Here you find 10 point defects in crystals that contain titanium with their defect formation energy and maximum shift of a host atom, all calculated with PBE+D3(BJ) using GPAW.

| crystal | crystal structure | defect | defect formation energy (eV) | max. shift of a host atom (Å) |
|---|---|---|---|---|
| TiS2 | CdI2 type | Li interstitial, cell of 28 atoms | -2.19 | 0.140 |
| Ti2SeS3 | P3m1 | S-on-Se antisite, cell of 24 atoms | -0.42 | 0.112 |
| ZrHfTi2S8 | P3m1 | H interstitial, cell of 37 atoms | 0.04 | 0.194 |
| ZrTiS4 | P-3m1 | H interstitial, cell of 25 atoms | 0.10 | 0.117 |
| TiPtSe3S | P3m1 | H interstitial, cell of 25 atoms | 0.49 | 0.154 |
| HfTiSn2S8 | P3m1 | S vacancy (site 2 of 8), cell of 35 atoms | 1.79 | 0.715 |
| ZrTiSe2S2 | P3m1 | Se interstitial, −3% biaxial strain in the (0001) plane, cell of 25 atoms | 2.34 | 0.323 |
| HfTiCl8 | P2 | Cl vacancy (site 4 of 4), cell of 29 atoms | 2.92 | 0.322 |
| TiPtSe4 | P-3m1 | Pt vacancy, cell of 23 atoms | 3.12 | 0.517 |
| HfTiN2Cl2 | Pmm2 | Cl vacancy (next to 2 Ti), cell of 23 atoms | 3.20 | 0.216 |

As a rule, where the maximum shift of a host atom is larger, the defect formation energy is higher too. Compare the S vacancy in HfTiSn2S8 with the Cl vacancy in HfTiN2Cl2: with maximum shift of a host atom values of 0.715 Å and 0.216 Å, the maximum shift of a host atom of the S vacancy in HfTiSn2S8 is larger. Its defect formation energy, however, is lower, at 1.79 eV against 3.20 eV. The largest maximum shift of a host atom in the table belongs to the S vacancy in HfTiSn2S8 (0.715 Å), the smallest to the S-on-Se antisite in Ti2SeS3 (0.112 Å).

The defects are neutral, and their energies are given for atoms exchanged with the pure elements.